Listed here are 18 crystals with the wurtzite structure together with their volume per atom and lattice parameter c. The values come from optB88-vdW calculations run in SIESTA.

| crystal | volume per atom (Å³) | c (Å) |
|---|---|---|
| TaN | 13.146 | 6.13 |
| HgTe | 36.579 | 7.65 |
| MgSe | 26.996 | 6.88 |
| CdSe | 29.668 | 7.16 |
| SnC | 16.968 | 5.96 |
| PbO | 22.074 | 5.56 |
| VN | 10.814 | 5.50 |
| InAs | 29.974 | 7.21 |
| SiSn | 28.576 | 7.11 |
| BN | 6.036 | 4.24 |
| GaN | 11.867 | 5.27 |
| MgTe | 34.506 | 7.51 |
| SiC | 10.746 | 5.12 |
| NbN | 13.304 | 6.06 |
| HgSe | 29.584 | 7.02 |
| AlN | 10.730 | 5.04 |
| InN | 16.314 | 5.83 |
| HgS | 27.011 | 6.91 |

At 36.579 Å³, the volume per atom of HgTe is the largest in the set. At the other end is BN, with 6.036 Å³. Crystals with a larger volume per atom tend to have a larger lattice parameter c as well. One exception is PbO. Its volume per atom of 22.074 Å³ is larger than the 13.146 Å³ of TaN, but its lattice parameter c, 5.56 Å, is smaller than that of TaN, 6.13 Å. The mean volume per atom is 11.744 Å³ among the 7 crystals that contain nitrogen and 26.607 Å³ among those that do not. Replacing one element by the next in its group raises the volume per atom every time in this series: BN 6.036 Å³, AlN 10.730 Å³, GaN 11.867 Å³, InN 16.314 Å³.